Distance to the site's neighbours, gap between filled and empty levels and change in volume per atom of point defects in crystals that contain carbon

Listed below are 10 point defects in crystals that contain carbon with their distance to the site's neighbours, gap between filled and empty levels and change in volume per atom, all calculated with HSE06 using VASP.

| crystal | crystal structure | defect | mean distance to neighbours (Å) | gap between filled and empty levels (eV) | change in volume (%) |
|---|---|---|---|---|---|
| SiC2N4 | Pn-3m | Ge-doped, cell of 56 atoms | 1.61 | 4.152 | 0.1 |
| AgCSN | Pnnm | 25% Se | 1.81 | 3.271 | 3.0 |
| CuCSN | R3m | Te-doped, cell of 32 atoms | 2.02 | 3.189 | 4.3 |
| Al4CO4 | Cmc2_1 | 12.5% S | 2.19 | 3.023 | 5.3 |
| Mg2C3 | Pnnm | 16.7% O | 1.99 | 1.764 | 1.3 |
| Mg2C | antifluorite | 6.25% Se | 2.40 | 0.820 | 5.2 |
| SiC | P6_3mc | 16.7% Mo | 2.02 | 0.000 | 3.8 |
| C | diamond | Co-doped, cell of 54 atoms | 1.74 | 0.000 | 2.6 |
| Si2PbC3 | P3m1 | 5.56% B | 1.99 | 0.000 | 0.7 |
| Al6C3N2 | R-3m | P-doped, cell of 44 atoms | 2.19 | 0.000 | 2.6 |

The largest distance to the site's neighbours in the table belongs to Mg2C with 6.25% Se, at 2.40 Å, and the smallest to Ge-doped SiC2N4, at 1.61 Å. A larger distance to the site's neighbours mostly goes with a larger change in volume per atom in this table. Compared with Co-doped C, Si2PbC3 with 5.56% B goes against the tendency. Its distance to the site's neighbours is larger (1.99 Å against 1.74 Å), but its change in volume per atom is smaller (0.7 % against 2.6 %).